**Table of density, formation energy and lattice parameter a for crystals of the Cu3Au type**

We calculated the density, formation energy and lattice parameter a of 9 crystals of the Cu3Au type with r2SCAN. The runs were done in VASP. The table shows the results.

| crystal | density (g/cm³) | formation energy (eV/atom) | a (Å) |
|---|---|---|---|
| Cs3Sr | 2.060 | 0.14 | 7.319 |
| Rb3Sr | 1.729 | 0.13 | 6.913 |
| K3Sr | 1.207 | 0.12 | 6.557 |
| ThBi3 | 11.721 | -0.36 | 4.956 |
| NaSn3 | 6.025 | -0.05 | 4.710 |
| ScZr3 | 5.636 | 0.05 | 4.545 |
| InIr3 | 18.476 | 0.09 | 3.961 |
| Rh3Ru | 12.410 | 0.04 | 3.799 |
| NiTc3 | 11.082 | 0.00 | 3.752 |

The lattice parameter a and the density tend to move in opposite directions. A larger lattice parameter a mostly goes with a lower density. One exception is Cs3Sr. It has a larger lattice parameter a than K3Sr (7.319 Å against 6.557 Å), but a higher density (2.060 g/cm³ against 1.207 g/cm³).